### Crystals of two elements: maximum zone-centre phonon frequency without LO shift and mean nearest-neighbour distance

Using GPAW 26.7.0 and PBE, the maximum zone-centre phonon frequency without LO shift and mean nearest-neighbour distance were calculated for 7 crystals of two elements, as listed in the table below.

```
crystal,structure,"max. phonon at Γ, no LO shift (cm⁻¹)",mean nearest-neighbour distance (Å)
TaSe4,P4/mcc,220,2.6096
MoSi2,P6_422,406,2.5708
InN,zinc blende,436,2.1818
Si5Ge,I-4m2,488,2.3826
TaN,NiAs type,656,2.2415
Sn3N4,I-43d,688,2.0704
BaC2,I4/mmm,1846,1.8406
```

A higher maximum zone-centre phonon frequency without LO shift tends to come with a smaller mean nearest-neighbour distance in this table. Si5Ge and InN go against this: Si5Ge has a maximum zone-centre phonon frequency without LO shift of 488 cm⁻¹ and InN one of 436 cm⁻¹, but the mean nearest-neighbour distance is 2.3826 Å for Si5Ge and 2.1818 Å for InN, so that of Si5Ge is larger.